# Tabulated minimum direct gap, electron affinity and ionisation energy of films that contain gallium

Calculations with LDA in GPAW 26.7.0 provided the minimum direct gap, electron affinity and ionisation energy of 12 films that contain gallium, which are listed in the table below. Before these calculations, all structures were relaxed with PBE.

| crystal | crystal structure | film | minimum direct gap (eV) | electron affinity (eV) | ionisation energy (eV) |
|---|---|---|---|---|---|
| Ga5Sb2As3(110) | – | 10 Å, Sb at the surface | 0.501 | 4.4 | 4.696 |
| GaCuS2(110) | I-42d | 3.8 Å | 2.123 | 3.8 | 5.855 |
| GaAlN2(11-20) | P3m1 | 6.3 Å | 2.171 | 4.0 | 6.180 |
| AlGa2As3(010) | Imm2 | 6.1 Å | 0.754 | 5.1 | 5.455 |
| Al2GaP3(100) | I-4m2 | 7.8 Å | 1.691 | 4.5 | 5.815 |
| GaAs(110) | – | 10 Å, As at the surface | 0.810 | 4.4 | 5.167 |
| GaInAsP(11-20) | P3m1 | 8.3 Å | 1.251 | 4.2 | 5.482 |
| AlGaPN(11-20) | P3m1 | 10.6 Å | 0.337 | 4.9 | 5.239 |
| AlGa2P3(11-20) | P3m1 | 7.8 Å | 1.508 | 4.5 | 5.702 |
| GaInP2(11-20) | R3m | 8.1 Å | 1.358 | 4.2 | 5.513 |
| GaSb(001) | Pa-3 | 7.5 Å | 0.620 | 4.1 | 4.469 |
| Ga2SbP(110) | Pmn2_1 | 10.7 Å | 0.911 | 4.1 | 4.968 |

In general, a higher ionisation energy goes with a larger minimum direct gap, although the trend is not strict. One counterexample is AlGa2As3(010), whose ionisation energy of 5.455 eV is higher than that of Ga2SbP(110) (4.968 eV). Its minimum direct gap of 0.754 eV is nevertheless smaller than the 0.911 eV found for Ga2SbP(110). The trend also fails for AlGaPN(11-20) relative to GaSb(001). Although the ionisation energy of AlGaPN(11-20), at 5.239 eV, is higher than the 4.469 eV of GaSb(001), the minimum direct gap of AlGaPN(11-20) is smaller, with 0.337 eV compared with 0.620 eV. Splitting the table by whether the crystals contain antimony gives a mean minimum direct gap of 0.677 eV for those 3 and 1.334 eV for the rest. Among these crystals, GaAlN2(11-20) has the largest minimum direct gap, at 2.171 eV, and AlGaPN(11-20) the smallest, at 0.337 eV.